## Point defects in crystals that contain lanthanum: change in volume per atom, distance to the site's neighbours and maximum gap near the Fermi level

Using the unnamed code and r2SCAN, we calculated the change in volume per atom, distance to the site's neighbours and maximum gap near the Fermi level of 11 point defects in crystals that contain lanthanum, and the table that follows lists them for each crystal.

<table>
<tr><th>crystal</th><th>crystal structure</th><th>defect</th><th>change in volume (%)</th><th>mean distance to neighbours (Å)</th><th>max. gap near the Fermi level (eV)</th></tr>
<tr><td>LaLuF6</td><td>P2/m</td><td>In-doped, cell of 32 atoms</td><td>-3.200</td><td>2.31</td><td>6.10</td></tr>
<tr><td>La2O3</td><td>P-3m1</td><td>Sc-doped, cell of 45 atoms</td><td>-0.730</td><td>2.56</td><td>4.21</td></tr>
<tr><td>LaSbO4</td><td>Pbcn</td><td>Ta-doped, cell of 48 atoms</td><td>-0.142</td><td>2.00</td><td>3.92</td></tr>
<tr><td>Ba2LaTaO6</td><td>R-3</td><td>Ti-doped, cell of 40 atoms</td><td>-0.889</td><td>1.98</td><td>3.67</td></tr>
<tr><td>LaCO</td><td>C2/m</td><td>Gd-doped, cell of 24 atoms</td><td>-1.860</td><td>2.34</td><td>3.33</td></tr>
<tr><td>LaNbO4</td><td>I4_1/a</td><td>Re-doped, cell of 48 atoms</td><td>-0.012</td><td>1.85</td><td>2.48</td></tr>
<tr><td>CaLa2S4</td><td>I-42d</td><td>Se-doped, cell of 28 atoms</td><td>0.837</td><td>3.17</td><td>2.46</td></tr>
<tr><td>La2MgCoO6</td><td>R-3</td><td>Ir-doped, cell of 40 atoms</td><td>1.871</td><td>1.94</td><td>1.21</td></tr>
<tr><td>Ba2LaRuO6</td><td>P-1</td><td>S-doped, cell of 40 atoms</td><td>2.132</td><td>2.31</td><td>0.92</td></tr>
<tr><td>La3Au3Bi4</td><td>I-43d</td><td>Se-doped, cell of 40 atoms</td><td>-0.254</td><td>2.95</td><td>0.52</td></tr>
<tr><td>La2Zn2SbAsO2</td><td>P4mm</td><td>Al-doped, cell of 32 atoms</td><td>0.305</td><td>2.81</td><td>0.31</td></tr>
</table>

Crystals with a larger change in volume per atom tend to have a smaller maximum gap near the Fermi level. Contrary to this tendency, Se-doped CaLa2S4 has a larger change in volume per atom than Se-doped La3Au3Bi4 (0.837 % against -0.254 %), while its maximum gap near the Fermi level is larger (2.46 eV against 0.52 eV). Of all the crystals here, In-doped LaLuF6 has the largest maximum gap near the Fermi level (6.10 eV), while Al-doped La2Zn2SbAsO2 has the smallest (0.31 eV).